The table lists the band gap and ionisation energy of 8 films that contain arsenic, calculated with HSEsol in VASP 6.6.1. The structures used here come from an earlier relaxation with PBEsol.

| crystal | crystal structure | film | band gap (eV) | ionisation energy (eV) |
|---|---|---|---|---|
| Al3SbAs2(010) | Imm2 | 12.4 Å | 1.107 | 5.32 |
| SrCd2As2(0001) | P-3m1 | 7.3 Å | 1.029 | 4.58 |
| GaIn2As3(11-20) | P3m1 | 4.2 Å | 2.158 | 5.60 |
| GaB2As3(110) | Cmc2_1 | 16.1 Å | 1.367 | 5.16 |
| Al2AsP(11-20) | R3m | 11.8 Å | 1.700 | 6.01 |
| GaAs(110) | zinc blende | 16.1 Å | 1.502 | 5.37 |
| As3P(10-11) | R-3m | 5.4 Å | 0.503 | 4.42 |
| AlGaInAs3(11-20) | P3m1 | 6.2 Å | 0.870 | 5.57 |

On the whole, the band gap and the ionisation energy rise together: where the band gap is larger, the ionisation energy is mostly higher too. The trend does not hold for GaB2As3(110) and AlGaInAs3(11-20). Although GaB2As3(110) has the larger band gap, 1.367 eV compared with 0.870 eV, its ionisation energy of 5.16 eV is lower than that of AlGaInAs3(11-20), 5.57 eV. The largest band gap belongs to GaIn2As3(11-20), at 2.158 eV. The smallest band gap belongs to As3P(10-11), at 0.503 eV.